Minimum direct gaps across a set of crystals of two elements

Using VASP 6.6.1 with HSE06, I calculated the minimum direct gaps of 15 crystals of two elements, as listed below. The geometries came from an earlier relaxation with rev-vdW-DF2. I took the mean atomic mass directly from the formula, as it did not come out of the calculations.

| crystal | mean atomic mass (u) | minimum direct gap (eV) |
|---|---|---|
| CO (P2_13) | 14.0 | 7.9 |
| SiSe2 (Ibam) | 62.0 | 2.7 |
| SiC (P6_3mc) | 20.0 | 4.2 |
| GaTe (P-6m2) | 98.7 | 1.1 |
| BSb (P-6m2) | 66.3 | 0.4 |
| GeH4 (C2/c) | 15.3 | 2.3 |
| BP (P-6m2) | 20.9 | 1.2 |
| MoS3 (Pnma) | 48.0 | 1.6 |
| BN (R3m) | 12.4 | 6.1 |
| SnO (Pmn2_1) | 67.4 | 2.8 |
| MoO3 (Pnma) | 36.0 | 4.0 |
| GeSe (R3m) | 75.8 | 0.7 |
| ZnO (P4/mmm) | 40.7 | 3.8 |
| TiS2 (P6_3mc) | 37.3 | 1.1 |
| WSe3 (P4/mbm) | 105.2 | 1.2 |

The smallest minimum direct gap belonged to BSb (0.4 eV) and the largest minimum direct gap to CO (7.9 eV). The minimum direct gap and the mean atomic mass tended to move in opposite directions: where the minimum direct gap was larger, the mean atomic mass was mostly lower. SnO and TiS2 did not fit this. The minimum direct gap of SnO was larger (2.8 eV against 1.1 eV), but its mean atomic mass was higher, 67.4 u against 37.3 u. Another exception was WSe3. Its minimum direct gap of 1.2 eV was larger than the 0.4 eV of BSb, but its mean atomic mass, 105.2 u, was higher than the 66.3 u of BSb. Taking only the 4 crystals that contain oxygen, I got a mean minimum direct gap of 4.6 eV. The others gave a mean of 2.1 eV.